### Table of crystals of space group R3m with minimum direct gap and elastic constant C11

This table covers 11 crystals of space group R3m. For each crystal it gives the minimum direct gap and elastic constant C11. The values come from calculations with LDA in SIESTA. These calculations do not settle whether each crystal can be made. Several may exist only on paper.

| crystal | minimum direct gap (eV) | C11 (GPa) |
|---|---|---|
| BN | 4.536 | 944 |
| AlBAsN | 0.814 | 351 |
| SiPbC2 | 1.246 | 294 |
| WS2 | 2.008 | 270 |
| WTe2 | 1.193 | 155 |
| MgSnSeS | 0.663 | 107 |
| GaInS2 | 0.899 | 97 |
| BiSbTeSe2 | 0.235 | 97 |
| InSe | 0.159 | 71 |
| Na2Li2SeS | 2.752 | 56 |
| Na2Li2TeSe | 2.181 | 44 |

No crystal in the table has an elastic constant C11 above that of BN, which is 944 GPa. No crystal has one below that of Na2Li2TeSe, which is 44 GPa. The minimum direct gap does not tell us much about the elastic constant C11 here. Averaged over the 5 crystals that contain selenium, the elastic constant C11 is 75 GPa. Averaged over the others, it is 352 GPa.